Results for sulfur-doped crystals, distance to the site's neighbours and gap between filled and empty levels

The table below gives the distance to the site's neighbours and gap between filled and empty levels of 16 sulfur-doped crystals, all calculated with PBEsol in the unnamed plane-wave code.

```
crystal      crystal structure                            defect  mean distance to neighbours (Å)  gap between filled and empty levels (eV)
NbAlO4                    C2/m         S-doped, cell of 48 atoms                           2.1969                                     2.752
Mg2ZnCdSe4               I-42m         S-doped, cell of 32 atoms                           2.4566                                     1.610
Zn3Ga2Se6                   R3         S-doped, cell of 33 atoms                           2.3571                                     1.202
Zr2HfSe6                     –  S-doped, sheet, cell of 36 atoms                           2.5350                                     0.365
ZnCd5Hg2Se8                 Cm         S-doped, cell of 32 atoms                           2.5374                                     0.168
GaCuSe2                  I-42d         S-doped, cell of 32 atoms                           2.2914                                     0.167
PbO2                      Pa-3         S-doped, cell of 48 atoms                           2.5590                                     0.059
InCuTe2                  I-42d         S-doped, cell of 32 atoms                           2.4191                                     0.025
GaSb               zinc blende         S-doped, cell of 32 atoms                           2.5090                                     0.000
PbSe2                   I4/mcm         S-doped, cell of 24 atoms                           2.2510                                     0.000
Sc7AlN8                   C2/m         S-doped, cell of 32 atoms                           2.3908                                     0.000
Ga3AlN4                   P3m1         S-doped, cell of 32 atoms                           2.2690                                     0.000
Si                        Cmcm         S-doped, cell of 60 atoms                           2.4299                                     0.000
In5Sb2P3                  Imm2         S-doped, cell of 30 atoms                           2.6549                                     0.000
Al4GaSb5                  Imm2         S-doped, cell of 30 atoms                           2.4850                                     0.000
LuYO2F2                    R3m         S-doped, cell of 24 atoms                           2.8674                                     0.000
```

The distance to the site's neighbours does not follow the gap between filled and empty levels in any clear way in this set. Of the crystals in the table, S-doped LuYO2F2 has the largest distance to the site's neighbours, 2.8674 Å, and S-doped NbAlO4 the smallest distance to the site's neighbours, 2.1969 Å. Of the crystals, 4 contain aluminium. Their mean distance to the site's neighbours is 2.3354 Å, that of the others 2.4890 Å.